We calculate the lattice parameter c, band gap and mean nearest-neighbour distance of 9 crystals of space group I-42d with PBE+D3(BJ) in Quantum ESPRESSO, and the table below gives the results. The mean atomic mass does not come from the calculations: it follows from the formula.

```
crystal   c (Å)  band gap (eV)  mean atomic mass (u)  mean nearest-neighbour distance (Å)
SiS2      8.767            2.9                    31                               2.1423
GeSiC2    8.917            1.5                    31                               1.9090
SiSnC2    9.250            1.3                    43                               1.9672
ZnCl2    10.358            4.0                    45                               2.2866
GaCuS2   10.496            0.8                    49                               2.2819
SnS2     10.505            1.6                    61                               2.4241
SiPbC2    9.373            1.5                    65                               1.9933
GaCuSe2  11.094            0.2                    73                               2.4036
GaCuTe2  11.991            0.4                    97                               2.5807
```

The lattice parameter c tends to rise with the mean nearest-neighbour distance: where the mean nearest-neighbour distance is larger, the lattice parameter c is mostly larger too. SiS2 and SiSnC2 go against this tendency. The mean nearest-neighbour distance of SiS2 is larger (2.1423 Å against 1.9672 Å), yet its lattice parameter c is smaller (8.767 Å against 9.250 Å). With one element moving down its group, the mean nearest-neighbour distance rises each time, as the series GaCuS2 2.2819 Å, GaCuSe2 2.4036 Å, GaCuTe2 2.5807 Å shows. GaCuTe2 has the largest mean nearest-neighbour distance in the table, 2.5807 Å, and GeSiC2 has the smallest mean nearest-neighbour distance, 1.9090 Å.